### Calculated ionisation energy and band gap of films with (001) faces

The following data cover 11 films with (001) faces. Their ionisation energy and band gap were calculated with PBEsol, using SIESTA.

```
crystal,crystal structure,film,ionisation energy (eV),band gap (eV)
YTaO4(001),P2_1,10.6 Å,3.4,3.1
PtI2(001),P2_1/c,13.6 Å,5.6,0.6
K4NaCl5(001),I4/m,12.3 Å,6.0,5.3
CaBr2(001),rutile,11.0 Å,6.0,4.3
LiAlO2(001),P4_12_12,4.7 Å,6.2,3.5
Ta2O5(001),C2/m,13.8 Å,6.3,1.9
PbF2(001),P4_12_12,12.1 Å,6.4,4.0
Al4GeO8(001),C2/m,15.1 Å,6.7,1.9
TaAlO4(001),P2/c,9.8 Å,6.7,2.9
CsClO4(001),F-43m,8.1 Å,7.0,5.6
YNbO4(001),P2/c,5.3 Å,7.1,4.0
```

There is no evident connection here between ionisation energy and band gap. The ionisation energy of Ta2O5(001), 6.3 eV, is close to that of PbF2(001), 6.4 eV. Their band gaps, however, are 1.9 eV and 4.0 eV.